### Calculated effective hole mass and effective electron mass of crystals that contain arsenic

The table gives effective hole mass and effective electron mass for 6 crystals that contain arsenic, calculated with revPBE in PySCF. Before these calculations, each structure was relaxed using PBEsol. Mean atomic mass is not a calculated result. It follows from the formula.

| crystal | hole mass (mₑ) | electron mass (mₑ) | mean atomic mass (u) |
|---|---|---|---|
| BAs (zinc blende) | 0.236 | 0.29 | 42.9 |
| AlAs (zinc blende) | 0.240 | 0.32 | 51.0 |
| Al3As2P (P3m1) | 0.281 | 0.35 | 43.6 |
| Al3Ga3AsP5 (P3m1) | 0.344 | 0.33 | 43.3 |
| K5AuAsP (P6_3mc) | 2.319 | 0.27 | 62.3 |
| K10Au2As3P (P3m1) | 2.348 | 0.26 | 65.0 |

K10Au2As3P has the largest effective hole mass in the table, at 2.348 mₑ, and BAs the smallest, at 0.236 mₑ. Crystals with a larger effective hole mass mostly have a higher mean atomic mass as well. One exception: Al3Ga3AsP5 has a larger effective hole mass than AlAs, 0.344 mₑ against 0.240 mₑ, but a lower mean atomic mass, 43.3 u against 51.0 u. Among the crystals, the 3 that contain aluminium average 0.288 mₑ in effective hole mass. The others average 1.634 mₑ.

Whether every one of these crystals can actually be made is not something these calculations reveal. Some are known only on paper.